Here I report calculated ionisation energy, electron affinity and band gap for 15 films that contain gallium. All values come from PBE calculations carried out in GPAW. All structures were relaxed with PBEsol prior to the calculations reported here.

```
crystal          crystal structure                    film  ionisation energy (eV)  electron affinity (eV)  band gap (eV)
AlGaO3(0001)                   R-3                   4.4 Å                     5.9                    3.01          2.840
Ga2O3(0001)                   R-3c                  11.2 Å                     7.0                    4.14          2.812
GaAlP2(11-20)                  R3m                   3.9 Å                     5.7                    3.61          2.092
Ga2InAs3(110)               Cmc2_1                   4.0 Å                     5.4                    3.49          1.932
AlGaIn2P4(010)                  Cm                   8.0 Å                     5.4                    3.66          1.776
GaN(10-10)                       –  8 Å, Ga at the surface                     5.7                    3.96          1.723
GaP(10-10)                wurtzite                  13.3 Å                     5.2                    3.87          1.360
GaAs(11-20)               wurtzite                  12.0 Å                     5.0                    3.84          1.173
Al4GaAs5(100)                 Imm2                   8.0 Å                     5.3                    4.15          1.131
Sc2GaN3(001)                I4/mmm                   6.6 Å                     3.4                    2.40          0.969
Ga2AsP(11-20)                 P3m1                   5.9 Å                     5.4                    4.53          0.910
GaSb(110)              zinc blende                  10.8 Å                     4.3                    3.82          0.519
GaInP2(11-20)                  R3m                   6.0 Å                     5.3                    4.78          0.518
Al2GaSb3(11-20)               P3m1                  10.9 Å                     4.6                    4.04          0.515
GaInAsP(010)                    Cm                   6.1 Å                     5.1                    4.61          0.440
```

Of all entries, AlGaO3(0001) has the largest band gap (2.840 eV) and GaInAsP(010) the smallest (0.440 eV). Crystals with a higher ionisation energy tend to have a larger band gap as well. An exception: Ga2AsP(11-20) has a higher ionisation energy than GaP(10-10) (5.4 eV against 5.2 eV), yet its band gap of 0.910 eV is smaller than the 1.360 eV of GaP(10-10).